Crystals of the CsCl type: calculated density and volume per atom

The table below lists the density and volume per atom of 12 crystals of the CsCl type, calculated with r2SCAN-L in VASP 6.6.1. The column for mean atomic mass follows from each formula and is not an output of the calculations.

\begin{tabular}{lrrr}
\hline
crystal & mean atomic mass (u) & density (g/cm³) & volume per atom (Å³) \\
\hline
AlNi & 42.8 & 6.0 & 11.8 \\
VCo & 54.9 & 7.5 & 12.1 \\
CdO & 64.2 & 8.6 & 12.4 \\
GaCo & 64.3 & 9.2 & 11.6 \\
NiGe & 65.7 & 8.4 & 13.0 \\
NbAg & 100.4 & 9.2 & 18.0 \\
AgRu & 104.5 & 11.1 & 15.6 \\
HfCo & 118.7 & 12.4 & 15.9 \\
TiPt & 121.5 & 12.6 & 16.0 \\
NbPt & 144.0 & 14.0 & 17.1 \\
PtRu & 148.1 & 16.3 & 15.1 \\
AuPd & 151.7 & 15.1 & 16.7 \\
\hline
\end{tabular}

As a general tendency, a larger volume per atom goes with a higher mean atomic mass in this table. Against the tendency, NbAg shows a larger volume per atom than PtRu (18.0 Å³ vs. 15.1 Å³), while its mean atomic mass is lower (100.4 u vs. 148.1 u). At the top of the volume per atom range sits NbAg with 18.0 Å³. At the bottom is GaCo with 11.6 Å³.